Results for crystals of space group Cmcm: Fermi velocity and density of states near the Fermi level

The table lists the Fermi velocity and density of states near the Fermi level of 8 crystals of space group Cmcm, which we calculate with WC in FLEUR. Before these calculations, we relax the crystal structures with r2SCAN. Unlike the other columns, the mean atomic mass results from the formula alone.

| crystal | mean atomic mass (u) | mean Fermi velocity (×10⁵ m/s) | DOS within 0.2 eV of the Fermi level (states/eV per atom) |
|---|---|---|---|
| TiB | 29 | 3.681 | 0.54 |
| NiB | 35 | 4.707 | 0.29 |
| NbB | 52 | 5.846 | 0.25 |
| MoB | 53 | 5.741 | 0.46 |
| HfB | 95 | 4.178 | 0.54 |
| HfAl | 103 | 4.865 | 0.55 |
| PtB | 103 | 5.611 | 0.36 |
| Pd | 106 | 3.111 | 1.69 |

- The density of states near the Fermi level and the Fermi velocity tend to run in opposite directions: where the density of states near the Fermi level is higher, the Fermi velocity is usually lower.
- A case that does not fit is the comparison of MoB (density of states near the Fermi level 0.46 states/eV per atom, Fermi velocity 5.741 ×10⁵ m/s) with NiB (density of states near the Fermi level 0.29 states/eV per atom, Fermi velocity 4.707 ×10⁵ m/s), where the higher density of states near the Fermi level is accompanied by a higher Fermi velocity.
- The density of states near the Fermi level spans from 0.25 states/eV per atom for NbB to 1.69 states/eV per atom for Pd.